Calculated band gaps for crystals that contain magnesium

For 7 crystals that contain magnesium, the table gives the band gaps as calculated with LDA in GPAW 26.7.0. Before these calculations, the crystal structures had been relaxed with PBEsol. The mean atomic mass column is derived from the formula, not computed.

| crystal | structure | band gap (eV) | mean atomic mass (u) |
|---|---|---|---|
| Mg3ZnO4 | P4/mmm | 2.60 | 25 |
| BaMgAg2P2O8 | P-3m1 | 2.03 | 41 |
| Mg3ZnSe2S2 | P3m1 | 1.81 | 45 |
| Ba2MgWO6 | Fm-3m | 2.82 | 58 |
| MgNi2Sn | Heusler | 0.00 | 65 |
| MgCuTe2 | P3m1 | 0.00 | 86 |
| Mg3Bi2 | P-3m1 | 0.00 | 98 |

Averaged over the 3 crystals that contain oxygen, the band gap is 2.48 eV. For the others it is 0.45 eV. Crystals with a larger band gap mostly have a lower mean atomic mass. Compare Ba2MgWO6 and BaMgAg2P2O8: the band gap of Ba2MgWO6 is larger (2.82 eV against 2.03 eV), but its mean atomic mass is higher (58 u against 41 u). As usual for LDA, the calculated band gaps are likely smaller than measured.